For 10 crystals of space group P4/mmm, the formation energy, density and mean nearest-neighbour distance were calculated with r2SCAN in VASP 6.6.1 and collected in the table below.

```
crystal     formation energy (eV/atom)  density (g/cm³)  mean nearest-neighbour distance (Å)
BaSr2Pb3O9                       −1.87              7.7                                2.297
LaAl2FeO6                        −2.73              5.7                                1.981
TiTaC2                           −0.95              9.8                                2.198
Mg2ScNbO6                        −2.67              3.7                                2.070
Y3InPN3                          −1.19              5.7                                2.458
CsLiNb2O6                        −2.58              5.4                                2.175
SrMn3O4                          −2.06              4.8                                2.043
Na2ScTlCl6                       −1.70              2.6                                2.731
Ti3NbMo4                         −0.05              8.1                                2.748
TlCu4S3                          −0.32              6.6                                2.443
```

Ti3NbMo4 showed the largest mean nearest-neighbour distance in the table (2.748 Å), while the smallest mean nearest-neighbour distance, 1.981 Å, was found for LaAl2FeO6. A higher formation energy mostly went together with a larger mean nearest-neighbour distance. The tendency did not hold for TiTaC2 and Na2ScTlCl6. With a higher formation energy (−0.95 eV/atom against −1.70 eV/atom), TiTaC2 nevertheless had the smaller mean nearest-neighbour distance of the two (2.198 Å against 2.731 Å).